# Bulk modulus and density of states near the Fermi level of crystals of space group R-3m that contain germanium

For this part of the report, 8 crystals of space group R-3m that contain germanium were calculated with PBEsol in the unnamed code, and their bulk modulus and density of states near the Fermi level are given in the table.

\begin{tabular}{lrr}
\hline
crystal & bulk modulus (GPa) & DOS within 0.2 eV of the Fermi level (states/eV per atom) \\
\hline
MoGeO2 & 159.56 & 0.335 \\
ZrTaGe2 & 140.84 & 0.535 \\
TiTaGe2 & 140.29 & 0.590 \\
TaSiGe2 & 115.25 & 0.423 \\
Sc2GeS & 89.80 & 0.338 \\
Sc2GeTe & 73.87 & 0.195 \\
GeSn4 & 44.94 & 0.078 \\
GePb4 & 33.84 & 0.291 \\
\hline
\end{tabular}

When the crystals were compared, those with a higher density of states near the Fermi level mostly also had a higher bulk modulus. This did not hold for TiTaGe2 and MoGeO2. The density of states near the Fermi level of TiTaGe2 was higher, 0.590 states/eV per atom against 0.335 states/eV per atom, yet its bulk modulus was lower, 140.29 GPa against 159.56 GPa. For the 3 crystals that contain tantalum, the mean bulk modulus came to 132.13 GPa, compared with 80.40 GPa for all the others. At the top end, the bulk modulus of MoGeO2 was 159.56 GPa. At the bottom end was GePb4, with a bulk modulus of 33.84 GPa. Although the density of states near the Fermi level of MoGeO2 (0.335 states/eV per atom) was very close to that of Sc2GeS (0.338 states/eV per atom), the bulk modulus was clearly different: 159.56 GPa for MoGeO2 and 89.80 GPa for Sc2GeS.